All maximum atomic spin moment and gap between filled and empty levels values in the following table come from r2SCAN calculations in VASP 6.6.1. The table covers 12 point defects in crystals that contain phosphorus.

| crystal | crystal structure | defect | max. spin moment of an atom (μB) | gap between filled and empty levels (eV) |
|---|---|---|---|---|
| GaP | zinc blende | Cr-doped, cell of 54 atoms | 3.13 | 0.00 |
| CuPN2 | I-42d | 5% Ge | 0.17 | 0.19 |
| Ga3In2As4P | R3m | Fe-doped, cell of 30 atoms | 3.58 | 0.09 |
| Cu2WP2Cl2 | – | P vacancy, sheet, cell of 27 atoms | 0.47 | 0.39 |
| AlIn6As6P | Cm | P interstitial, cell of 29 atoms | 0.30 | 0.46 |
| GaInAsP | Pmm2 | As vacancy, cell of 31 atoms | 0.11 | 0.00 |
| P | – | Zn-doped, sheet, cell of 32 atoms | 0.09 | 0.00 |
| AlInAsP | R3m | As vacancy (next to 3 Al and 1 In), cell of 31 atoms | 0.06 | 0.00 |
| Al2InBP4 | Cm | P vacancy (site 3 of 4), cell of 31 atoms | 0.18 | 0.00 |
| Ba2TlPCl2 | P-6m2 | Tl-on-Ba antisite, cell of 24 atoms | 0.09 | 0.40 |
| Sc2AsPO8 | I-4m2 | Sc vacancy (site 1 of 2), cell of 35 atoms | 0.42 | 0.00 |
| SiP | – | Si-on-P antisite (site 1 of 3), sheet, cell of 36 atoms | 0.26 | 1.00 |

- The maximum atomic spin moment ranges from 0.06 μB for the As vacancy in AlInAsP up to 3.58 μB for Fe-doped Ga3In2As4P.
- In this table, gap between filled and empty levels and maximum atomic spin moment are not related in any clear way.
- Averaged over the 3 crystals that contain gallium, the maximum atomic spin moment is 2.27 μB, against 0.23 μB for the rest.